The table lists maximum atomic spin moment and maximum gap near the Fermi level for 7 point defects in crystals that contain tantalum, all computed with SCAN in VASP 6.6.1. Relaxation was done separately, with PBEsol.

| crystal | crystal structure | defect | max. spin moment of an atom (μB) | max. gap near the Fermi level (eV) |
|---|---|---|---|---|
| Li2TaNbO6 | R3 | Li vacancy (site 2 of 2), cell of 39 atoms | 0.12 | 3.6 |
| K3Ta2NbB2O12 | Amm2 | O vacancy (site 4 of 7), cell of 39 atoms | 0.55 | 2.6 |
| TaVO5 | Pnma | Sn-doped, cell of 28 atoms | 0.23 | 2.5 |
| La2TaNbO8 | C2 | As-doped, cell of 24 atoms | 0.36 | 1.2 |
| TaNbAl2N4O2 | P1 | Si-doped, cell of 30 atoms | 0.19 | 1.1 |
| LiTaO3 | R3c | Ta-on-Li antisite, cell of 40 atoms | 0.70 | 2.9 |
| ScTaO4 | Pc | Ta vacancy, cell of 23 atoms | 0.80 | 2.3 |

The maximum gap near the Fermi level says little about the maximum atomic spin moment here. The Ta vacancy in ScTaO4 has the largest maximum atomic spin moment (0.80 μB), the Li vacancy in Li2TaNbO6 the smallest (0.12 μB).